The table lists the mean nearest-neighbour distance, formation energy, maximum zone-centre phonon frequency without LO shift and band gap of 9 crystals of space group P-43m, calculated with PBEsol in GPAW.

| crystal | mean nearest-neighbour distance (Å) | formation energy (eV/atom) | max. phonon at Γ, no LO shift (cm⁻¹) | band gap (eV) |
|---|---|---|---|---|
| Si3Sn5 | 2.64 | 0.127 | 327.57 | 0.0 |
| Ga4As3P | 2.42 | −0.321 | 343.86 | 0.7 |
| TiSi3Ge4 | 2.43 | 0.249 | 366.47 | 0.2 |
| SiGe7 | 2.43 | 0.008 | 380.63 | 0.2 |
| NbCu3S4 | 2.32 | −0.633 | 431.26 | 1.6 |
| Si7Ge | 2.36 | 0.010 | 498.07 | 0.3 |
| AlB3As4 | 2.16 | 0.084 | 634.78 | 0.8 |
| Sn3C5 | 1.84 | 1.133 | 681.78 | 0.0 |
| Cu4HN | 1.66 | 0.366 | 1381.29 | 0.0 |

The band gap and the formation energy tend to move in opposite directions: where the band gap is larger, the formation energy is usually lower. The tendency does not hold for AlB3As4 and SiGe7. With a band gap of 0.8 eV against 0.2 eV, AlB3As4 still has a formation energy of 0.084 eV/atom, which is higher than the 0.008 eV/atom of SiGe7.